## Gold-doped crystals: substitution energy, change in volume per atom, density of states near the Fermi level and distance to the site's neighbours

For 16 gold-doped crystals I calculated the substitution energy, change in volume per atom, density of states near the Fermi level and distance to the site's neighbours with PBEsol, using the unnamed code, and collected the results below.

```json
[
  {"crystal": "Sb", "crystal structure": "R-3m", "defect": "Au-doped, cell of 32 atoms", "substitution energy (eV)": 0.44, "change in volume (%)": -2.3, "DOS within 0.4 eV of the Fermi level (states/eV per atom)": 0.36, "mean distance to neighbours (Å)": 2.8981},
  {"crystal": "AlPt3", "crystal structure": "P4/mbm", "defect": "Au-doped, cell of 32 atoms", "substitution energy (eV)": 0.47, "change in volume (%)": 0.5, "DOS within 0.4 eV of the Fermi level (states/eV per atom)": 0.50, "mean distance to neighbours (Å)": 2.8331},
  {"crystal": "Al4NiPtIrRu", "crystal structure": "Pmmm", "defect": "Au-doped, cell of 32 atoms", "substitution energy (eV)": 1.56, "change in volume (%)": 0.7, "DOS within 0.4 eV of the Fermi level (states/eV per atom)": 0.36, "mean distance to neighbours (Å)": 2.8132},
  {"crystal": "Al2NiPt", "crystal structure": "I4/mmm", "defect": "Au-doped, cell of 32 atoms", "substitution energy (eV)": 1.42, "change in volume (%)": 0.7, "DOS within 0.4 eV of the Fermi level (states/eV per atom)": 0.39, "mean distance to neighbours (Å)": 2.7999},
  {"crystal": "Al6Cu5Ir", "crystal structure": "Pmmm", "defect": "Au-doped, cell of 24 atoms", "substitution energy (eV)": -0.07, "change in volume (%)": 2.0, "DOS within 0.4 eV of the Fermi level (states/eV per atom)": 0.24, "mean distance to neighbours (Å)": 2.7979},
  {"crystal": "PdPtTe4", "crystal structure": "P2/m", "defect": "Au-doped, cell of 24 atoms", "substitution energy (eV)": 0.99, "change in volume (%)": 0.5, "DOS within 0.4 eV of the Fermi level (states/eV per atom)": 0.46, "mean distance to neighbours (Å)": 2.7956},
  {"crystal": "TaPd3", "crystal structure": "I4/mmm", "defect": "Au-doped, cell of 36 atoms", "substitution energy (eV)": 0.47, "change in volume (%)": 0.4, "DOS within 0.4 eV of the Fermi level (states/eV per atom)": 0.40, "mean distance to neighbours (Å)": 2.7882},
  {"crystal": "TiPtSi2", "crystal structure": "Pm", "defect": "Au-doped, cell of 32 atoms", "substitution energy (eV)": 1.33, "change in volume (%)": 0.7, "DOS within 0.4 eV of the Fermi level (states/eV per atom)": 0.59, "mean distance to neighbours (Å)": 2.7274},
  {"crystal": "PdSe2", "crystal structure": "Pa-3", "defect": "Au-doped, cell of 24 atoms", "substitution energy (eV)": 1.07, "change in volume (%)": 1.7, "DOS within 0.4 eV of the Fermi level (states/eV per atom)": 0.56, "mean distance to neighbours (Å)": 2.6802},
  {"crystal": "AlPd", "crystal structure": "CsCl type", "defect": "Au-doped, cell of 32 atoms", "substitution energy (eV)": 1.04, "change in volume (%)": 0.7, "DOS within 0.4 eV of the Fermi level (states/eV per atom)": 0.33, "mean distance to neighbours (Å)": 2.6801},
  {"crystal": "Co3NiSi4", "crystal structure": "R3", "defect": "Au-doped, cell of 32 atoms", "substitution energy (eV)": 2.85, "change in volume (%)": 2.7, "DOS within 0.4 eV of the Fermi level (states/eV per atom)": 0.37, "mean distance to neighbours (Å)": 2.6179},
  {"crystal": "Al2Ni3Cu3", "crystal structure": "P-4m2", "defect": "Au-doped, cell of 32 atoms", "substitution energy (eV)": 0.53, "change in volume (%)": 2.1, "DOS within 0.4 eV of the Fermi level (states/eV per atom)": 0.38, "mean distance to neighbours (Å)": 2.5946},
  {"crystal": "MnNi", "crystal structure": "CsCl type", "defect": "Au-doped, cell of 32 atoms", "substitution energy (eV)": 0.62, "change in volume (%)": 2.1, "DOS within 0.4 eV of the Fermi level (states/eV per atom)": 0.80, "mean distance to neighbours (Å)": 2.5856},
  {"crystal": "Al4CoNi3", "crystal structure": "P4/mmm", "defect": "Au-doped, cell of 64 atoms", "substitution energy (eV)": 1.05, "change in volume (%)": 1.2, "DOS within 0.4 eV of the Fermi level (states/eV per atom)": 0.51, "mean distance to neighbours (Å)": 2.5739},
  {"crystal": "ZnCuS2", "crystal structure": "P3m1", "defect": "Au-doped, +2% biaxial strain in the (0001) plane, cell of 36 atoms", "substitution energy (eV)": 0.67, "change in volume (%)": 0.8, "DOS within 0.4 eV of the Fermi level (states/eV per atom)": 0.49, "mean distance to neighbours (Å)": 2.4160},
  {"crystal": "Ni3C", "crystal structure": "R-3c", "defect": "Au-doped, cell of 32 atoms", "substitution energy (eV)": 1.62, "change in volume (%)": 2.6, "DOS within 0.4 eV of the Fermi level (states/eV per atom)": 0.57, "mean distance to neighbours (Å)": 2.0968}
]
```

The change in volume per atom runs from -2.3 % for Au-doped Sb up to 2.7 % for Au-doped Co3NiSi4. Crystals with a larger distance to the site's neighbours mostly have a smaller change in volume per atom, though not in every case. Compare Au-doped Al6Cu5Ir and Au-doped AlPd: Au-doped Al6Cu5Ir has a distance to the site's neighbours of 2.7979 Å and Au-doped AlPd one of 2.6801 Å, so Au-doped Al6Cu5Ir has the larger distance to the site's neighbours. Its change in volume per atom is larger, though: 2.0 % for Au-doped Al6Cu5Ir, 0.7 % for Au-doped AlPd. Defect energies are given for neutral defects, with atoms exchanged with the pure elements.